# Crystals that contain aluminium: longitudinal speed of sound, density, elastic constant C33 and elastic constant C12

We calculate the longitudinal speed of sound, density, elastic constant C33 and elastic constant C12 of 15 crystals that contain aluminium with r2SCAN in the unnamed code and collect the values in the table below.

| crystal | longitudinal speed of sound (km/s) | density (g/cm³) | C33 (GPa) | C12 (GPa) |
|---|---|---|---|---|
| ScAl3O6 (R3) | 10.0 | 4.00 | 381 | 177 |
| TiAlC2 (P4/mmm) | 9.7 | 4.12 | 377 | 166 |
| AlCuIr (P3m1) | 5.1 | 11.58 | 355 | 129 |
| Al6Co3PtRu2 (P4/mmm) | 6.6 | 8.12 | 346 | 143 |
| Al4GaCo5 (P4/mmm) | 7.3 | 6.94 | 333 | 134 |
| TiAl2Mo3C2 (P3m1) | 7.5 | 6.46 | 329 | 87 |
| Al10WMo (P312) | 7.5 | 5.03 | 307 | 72 |
| TaAlPt2 (P4/mmm) | 4.4 | 16.31 | 272 | 207 |
| NbAl5Ir2 (I4/mmm) | 6.1 | 8.53 | 259 | 110 |
| Al3CoNiPt (P4mm) | 5.9 | 8.74 | 236 | 131 |
| AlGaBAs3 (P3m1) | 5.8 | 4.64 | 206 | 45 |
| Al6CuW (P4/mmm) | 5.4 | 5.72 | 190 | 122 |
| AlAs (wurtzite) | 6.0 | 3.70 | 161 | 51 |
| Al2BiAs (P-4m2) | 4.5 | 5.16 | 89 | 21 |
| KNaAl2Te4 (I422) | 3.1 | 4.17 | 71 | 18 |

Of all entries, TaAlPt2 reaches the highest elastic constant C12 (207 GPa), while KNaAl2Te4 stays at the lowest (18 GPa). A higher elastic constant C33 tends to go with a higher elastic constant C12. AlCuIr breaks the pattern relative to TaAlPt2. Its elastic constant C33 is higher (355 GPa against 272 GPa), and still its elastic constant C12 is lower (129 GPa against 207 GPa).